# Crystals that contain bismuth and their density and formation energy

We look at the density and formation energy of 12 crystals that contain bismuth. The numbers are calculated, not measured. The method is r2SCAN+D4, and the program is the unnamed code.

| crystal | density (g/cm³) | formation energy (eV/atom) |
|---|---|---|
| Bi5Sb3 (R3m) | 8.560 | -0.003 |
| BiSbTe3 (R3m) | 6.932 | -0.198 |
| AgBiAsI (R3m) | 7.587 | -0.199 |
| AgBiSbI (R3m) | 7.464 | -0.200 |
| Bi3SbTe3Se3 (R3m) | 7.198 | -0.315 |
| Ag4Bi4Se7S (R3m) | 7.953 | -0.334 |
| Al2Ga3BiAs4 (R3m) | 5.291 | -0.365 |
| Bi4Se3S3 (P2/m) | 6.957 | -0.454 |
| Bi4SeS5 (Pm) | 6.642 | -0.479 |
| LiAgBi2O6 (R3) | 7.757 | -1.008 |
| Bi8Te3SeO8 (C2/m) | 9.539 | -1.016 |
| LaBiTeO2 (I4mm) | 7.999 | -2.155 |

There is no clear tendency linking the formation energy to the density here.